Volume per atom and density, crystals that contain indium

Listed below are 12 crystals that contain indium. Their volume per atom and density were calculated in SIESTA with PBE. The mean atomic mass is not a calculated result. It follows from the formula.

| crystal | structure | volume per atom (Å³) | density (g/cm³) | mean atomic mass (u) |
|---|---|---|---|---|
| In3Pb2 | C2/m | 30.08 | 8.377 | 151.8 |
| In2Bi3Sb | P-6m2 | 32.74 | 8.270 | 163.1 |
| InCd2N | Cmcm | 20.17 | 7.279 | 88.4 |
| AlInBi2 | P-4m2 | 37.00 | 6.280 | 139.9 |
| GaIn4As4P | I4mm | 22.87 | 6.242 | 86.0 |
| InOF | Fddd | 13.40 | 6.189 | 49.9 |
| AlGaIn2N4 | Cm | 13.64 | 5.819 | 47.8 |
| InCuO | Cmme | 18.69 | 5.755 | 64.8 |
| Sc5In2N7 | C2/m | 12.02 | 5.450 | 39.5 |
| In2BSb2P | I-4m2 | 27.02 | 5.273 | 85.8 |
| GaInSbAs | R3m | 30.44 | 5.199 | 95.3 |
| In5SbP4 | Imm2 | 28.67 | 4.748 | 82.0 |

Volume per atom and mean atomic mass tend to rise together in this table. For In5SbP4 the volume per atom is larger than for InCd2N (28.67 Å³, 20.17 Å³), but the mean atomic mass is lower (82.0 u, 88.4 u). AlInBi2 tops the table in volume per atom with 37.00 Å³, and Sc5In2N7 comes last with 12.02 Å³.

PBE generally yields volumes a little larger than measured ones, and densities correspondingly a little too low.